Results for crystals that contain bismuth: effective hole mass and band gap

The table below lists the effective hole mass and band gap of 6 crystals that contain bismuth. All values were calculated with r2SCAN in GPAW 26.7.0. The structures used here had been relaxed beforehand with a different method, PBEsol.

| crystal | hole mass (mₑ) | band gap (eV) |
|---|---|---|
| Li2BiSbO6 (R3) | 2.1 | 1.550 |
| KNa2BiF6 (Fm-3m) | 1.8 | 3.793 |
| Bi2SeO2 (I4/mmm) | 0.5 | 0.913 |
| Li9BiSb2 (Immm) | 0.3 | 0.978 |
| Li3Bi (Fm-3m) | 0.2 | 0.781 |
| Ge2Bi2Te5 (Cm) | 0.2 | 0.329 |

Crystals with a larger effective hole mass tend to have a larger band gap as well. Compare Li2BiSbO6 with KNa2BiF6: although Li2BiSbO6 has the larger effective hole mass, 2.1 mₑ as opposed to 1.8 mₑ, its band gap (1.550 eV) is smaller than that of KNa2BiF6 (3.793 eV). The band gap spans from 0.329 eV for Ge2Bi2Te5 to 3.793 eV for KNa2BiF6.